### Results for films with (10-10) faces (band gap and mean nearest-neighbour distance)

What follows are calculated band gap and mean nearest-neighbour distance for 20 films with (10-10) faces. I did the calculations in VASP 6.6.1 at the r2SCAN level.

```
crystal	crystal structure	film	band gap (eV)	mean nearest-neighbour distance (Å)
MgZn3Cd2S6(10-10)	P31m	11.7 Å	2.8	2.35
CdSe(10-10)	wurtzite	15.2 Å	1.4	2.62
GaAs(10-10)	wurtzite	10.3 Å	1.4	2.42
ZnS(10-10)	P6_3mc	4.4 Å	1.1	2.18
MgPb3S4(10-10)	R-3m	3.5 Å	0.5	2.56
NbN(10-10)	NiAs type	5.0 Å	0.0	2.13
NbMo2(10-10)	P-3m1	3.9 Å	0.0	2.45
YMgTl(10-10)	P-62m	12.9 Å	0.0	3.01
Ta5NbN6(10-10)	P-62m	9.0 Å	0.0	2.03
Zr2TaC3(10-10)	P-3m1	5.6 Å	0.0	2.11
KSnAs(10-10)	P6_3mc	14.2 Å	0.0	2.89
Hf(10-10)	hcp	5.5 Å	0.0	3.01
NiSe(10-10)	NiAs type	6.3 Å	0.0	2.43
ZrAlNi(10-10)	P-62m	17.8 Å	0.0	2.55
TiGaNi(10-10)	P-62m	5.8 Å	0.0	2.46
HfAl2(10-10)	P6_3/mmc	13.5 Å	0.0	2.72
ZrVN2(10-10)	R-3m	4.5 Å	0.0	1.98
Pd6Si2Ge(10-10)	P-62m	22.7 Å	0.0	2.43
PtSn(10-10)	NiAs type	10.7 Å	0.0	2.71
ZrOs2(10-10)	P6_3/mmc	4.5 Å	0.0	2.63
```

As far as I can tell, knowing the band gap of a crystal in this set tells you little about its mean nearest-neighbour distance.